## Calculated work function and mean nearest-neighbour distance for films that contain aluminium

This table covers 14 films that contain aluminium. For each crystal it gives work function and mean nearest-neighbour distance. The values come from PBE calculations run in SIESTA 5.4.2.

\begin{tabular}{lrrrr}
\hline
crystal & crystal structure & film & work function (eV) & mean nearest-neighbour distance (Å) \\
\hline
Al4P2TeS2(11-20) & – & 8 Å, Te at the surface & 5.22 & 2.44 \\
Al4Ni3Ge2(001) & – & 12 Å, Ge at the surface & 4.70 & 2.57 \\
AlPd(110) & CsCl type & 4.3 Å & 4.63 & 2.62 \\
AlNi(110) & CsCl type & 12.1 Å & 4.58 & 2.48 \\
AlRu(110) & CsCl type & 10.5 Å & 4.58 & 2.59 \\
AlNi2Ge(110) & – & 8 Å, Ge at the surface & 4.53 & 2.47 \\
Ti2Al3Ru5(110) & – & 11 Å, Ti at the surface & 4.33 & 2.58 \\
MnAlNi2(110) & – & 8 Å, Mn at the surface & 4.30 & 2.44 \\
TiAlCoIr(110) & – & 8 Å, Ti at the surface & 4.14 & 2.51 \\
AlCu(110) & P4/mmm & 4.1 Å & 4.12 & 2.63 \\
TiAl2(001) & I4\_1/amd & 6.0 Å & 4.04 & 2.75 \\
AlAg(11-20) & WC type & 8.9 Å & 3.87 & 2.74 \\
MgAl2(0001) & – & 7 Å, Al at the surface & 3.85 & 2.96 \\
TaAl(110) & P4/mmm & 7.9 Å & 3.81 & 2.80 \\
\hline
\end{tabular}

- The largest work function in the table is that of Al4P2TeS2(11-20), 5.22 eV. The smallest is that of TaAl(110), 3.81 eV.
- The mean nearest-neighbour distance and the work function mostly move in opposite directions. Where the mean nearest-neighbour distance is larger, the work function is usually smaller.
- Compare AlPd(110) with MnAlNi2(110). The mean nearest-neighbour distance is 2.62 Å for AlPd(110) and 2.44 Å for MnAlNi2(110), so it is larger for AlPd(110). The work function is 4.63 eV for AlPd(110) and 4.30 eV for MnAlNi2(110), which is larger for AlPd(110).